### Band gap, Young's modulus and lattice parameter a of crystals of space group P-3m1, calculated values

The table lists 11 crystals of space group P-3m1. For each, the band gap, Young's modulus and lattice parameter a come from r2SCAN+D3(BJ) calculations run in the unnamed code.

| crystal | band gap (eV) | Young's modulus (GPa) | a (Å) |
|---|---|---|---|
| PtTeSe | 0.0 | 80.56 | 3.90 |
| LuInCu2O4 | 1.0 | 105.30 | 3.36 |
| AlInCu2O4 | 1.1 | 141.93 | 3.05 |
| GaInCu2O4 | 0.8 | 127.71 | 3.12 |
| ZrTeSe | 0.0 | 50.73 | 3.88 |
| ScInCu2O4 | 1.1 | 119.56 | 3.24 |
| NbTeSe | 0.0 | 62.01 | 3.58 |
| ScGaAu2O4 | 0.6 | 136.39 | 3.10 |
| PdTeSe | 0.0 | 57.86 | 3.91 |
| ScGaAu2S4 | 1.2 | 60.69 | 3.66 |
| YI | 0.0 | 20.84 | 3.93 |

The Young's modulus ranges from 20.84 GPa for YI to 141.93 GPa for AlInCu2O4. The lattice parameter a and the Young's modulus mostly run opposite: where the lattice parameter a is larger, the Young's modulus tends to be lower. Not every pair follows the tendency. PtTeSe has a larger lattice parameter a than ScGaAu2S4 (3.90 Å against 3.66 Å), yet its Young's modulus of 80.56 GPa is higher than the 60.69 GPa of ScGaAu2S4.